Calculated mean nearest-neighbour distance, band gap and surface energy (method PBEsol, code VASP 6.6.1) are tabulated for 9 films that contain oxygen.

| crystal | crystal structure | film | mean nearest-neighbour distance (Å) | band gap (eV) | surface energy (J/m²) |
|---|---|---|---|---|---|
| LaCuSeO(100) | P4/nmm | 4.0 Å | 2.33 | 1.13 | 0.739 |
| HfZnO3(11-20) | R3c | 7.9 Å | 1.96 | 2.92 | 1.369 |
| HfO2(100) | I4_1/amd | 4.0 Å | 1.96 | 4.28 | 0.999 |
| AlIn2Cu3O6(100) | C2/m | 10.1 Å | 1.88 | 0.35 | 1.241 |
| LiCoO2(11-20) | R-3m | 4.2 Å | 1.87 | 0.00 | 2.277 |
| Li2AlGaO4(010) | C2/m | 5.7 Å | 1.87 | 3.06 | 1.788 |
| AlGaCu2O4(10-10) | P-3m1 | 10.1 Å | 1.86 | 0.97 | 0.895 |
| SiO2(100) | rutile | 10.5 Å | 1.74 | 4.67 | 1.332 |
| Sc2Si2O7(110) | C2/m | 10.2 Å | 1.71 | 4.20 | 0.955 |

In the table, LaCuSeO(100) has the lowest surface energy, 0.739 J/m², and LiCoO2(11-20) the highest, 2.277 J/m². Surface energy and mean nearest-neighbour distance show no consistent trend with respect to each other here.